The gap between filled and empty levels and maximum atomic spin moment of point defects in crystals that contain nitrogen

The values in the table come from PBE+D3(BJ) calculations in Quantum ESPRESSO and give the gap between filled and empty levels and maximum atomic spin moment of 6 point defects in crystals that contain nitrogen.

| crystal | crystal structure | defect | gap between filled and empty levels (eV) | max. spin moment of an atom (μB) |
|---|---|---|---|---|
| Al2GaB3P3N3 | P-62m | P vacancy, cell of 35 atoms | 0.000 | 0.074 |
| AlB3P2N2 | Cm | B vacancy (site 1 of 3), cell of 31 atoms | 0.257 | 0.132 |
| AlBPN | P-6m2 | P vacancy, +1.5% biaxial strain in the (0001) plane, cell of 47 atoms | 0.392 | 0.303 |
| AlBN2 | Cm | 11.1% Zn | 0.000 | 0.180 |
| GaBPN | P-6m2 | P vacancy, cell of 35 atoms | 0.000 | 0.082 |
| AsPN2F4 | Cm | C-doped, cell of 24 atoms | 1.114 | 0.375 |

In most cases, a crystal with a larger gap between filled and empty levels also has a larger maximum atomic spin moment. The B vacancy in AlB3P2N2 and AlBN2 with 11.1% Zn go against this tendency: the B vacancy in AlB3P2N2 has the larger gap between filled and empty levels (0.257 eV against 0.000 eV), yet its maximum atomic spin moment is smaller (0.132 μB against 0.180 μB).